### Table: maximum shift of a host atom, outward shift of the neighbours and defect formation energy for point defects in crystals that contain indium

For 10 point defects in crystals that contain indium we calculated the maximum shift of a host atom, outward shift of the neighbours and defect formation energy with PET-OMat-S in UPET, and the results are in the table below.

| crystal | crystal structure | defect | max. shift of a host atom (Å) | mean outward shift of neighbours (Å) | defect formation energy (eV) |
|---|---|---|---|---|---|
| InAgSe2 | I-42d | In-on-Ag antisite, cell of 32 atoms | 0.1 | 0.06 | 0.296 |
| YAl2InN4 | P3m1 | Y-on-In antisite, +3% biaxial strain in the (0001) plane, cell of 32 atoms | 0.1 | 0.05 | −2.910 |
| InSb | Cmcm | Sb-on-In antisite (site 1 of 2), cell of 24 atoms | 0.2 | −0.02 | 0.247 |
| GaInAs2 | R3m | As-on-In antisite (site 2 of 2), cell of 32 atoms | 0.0 | −0.03 | 1.311 |
| MgIn4CdSe8 | F-43m | Mg-on-In antisite, cell of 28 atoms | 0.1 | −0.04 | −0.876 |
| AlGa3In2N6 | Pm | Al-on-Ga antisite (site 3 of 3), cell of 24 atoms | 0.1 | −0.05 | −1.714 |
| Al4GaInP6 | C222 | P vacancy (next to 4 Al), cell of 23 atoms | 0.4 | −0.07 | 3.813 |
| AlGa2In3P6 | Pm | P vacancy (site 1 of 6), cell of 23 atoms | 0.5 | −0.14 | 2.330 |
| Ga3In3SbAs5 | P3m1 | As vacancy (site 2 of 5), cell of 47 atoms | 0.3 | −0.14 | 2.587 |
| Ga3In2Sb5 | R3m | In vacancy (site 1 of 2), cell of 29 atoms | 0.5 | −0.42 | 1.814 |

There is a rough trend that the maximum shift of a host atom is smaller where the outward shift of the neighbours is larger. The In-on-Ag antisite in InAgSe2 and the As-on-In antisite in GaInAs2 go the other way. Although the outward shift of the neighbours of the In-on-Ag antisite in InAgSe2 (0.06 Å) is larger than that of the As-on-In antisite in GaInAs2 (−0.03 Å), the maximum shift of a host atom of the In-on-Ag antisite in InAgSe2 (0.1 Å) is larger than that of the As-on-In antisite in GaInAs2 (0.0 Å). Of all crystals in the table, the In-on-Ag antisite in InAgSe2 has the largest outward shift of the neighbours (0.06 Å) and the In vacancy in Ga3In2Sb5 the smallest outward shift of the neighbours (−0.42 Å). Crystals that contain antimony (3 of them) have a mean outward shift of the neighbours of −0.19 Å, compared with −0.03 Å for the others.

The defects are neutral, and their energies are for atoms exchanged with the pure elements.